This page collects 10 crystals that contain oxygen together with their shear modulus, bulk modulus and minimum optical phonon frequency, which we calculated with r2SCAN+D3(BJ) using the unnamed plane-wave code.

| crystal | shear modulus (GPa) | bulk modulus (GPa) | min. optical phonon at Γ (cm⁻¹) |
|---|---|---|---|
| YBiS2O (P4/nmm) | 32 | 72.33 | 30 |
| MgZnH4O4 (C2/m) | 42 | 63.65 | 151 |
| NaNbO3 (R-3) | 45 | 91.67 | 168 |
| SrZrTeO2 (P4/mmm) | 51 | 94.53 | -171 |
| YInO3 (R32) | 64 | 164.01 | 140 |
| Sc2Zr2O7 (Fd-3m) | 88 | 182.05 | -131 |
| ZrGeO4 (Cmmm) | 116 | 233.89 | 126 |
| TiO2 (rutile) | 120 | 240.33 | 88 |
| Ba2TiSiO6 (Fm-3m) | 130 | 199.21 | 129 |
| TiSiO4 (Cmmm) | 162 | 274.93 | 131 |

Knowing the minimum optical phonon frequency of a crystal here does not tell you much about its bulk modulus, since the two are not related in any obvious way. Splitting the table helps here: the 3 crystals that contain zirconium reach a mean minimum optical phonon frequency of -59 cm⁻¹, and the remaining ones 120 cm⁻¹. The phonon frequencies below follow the usual convention of writing imaginary values as negative ones, which means that a structure with a negative entry is not stable in this form.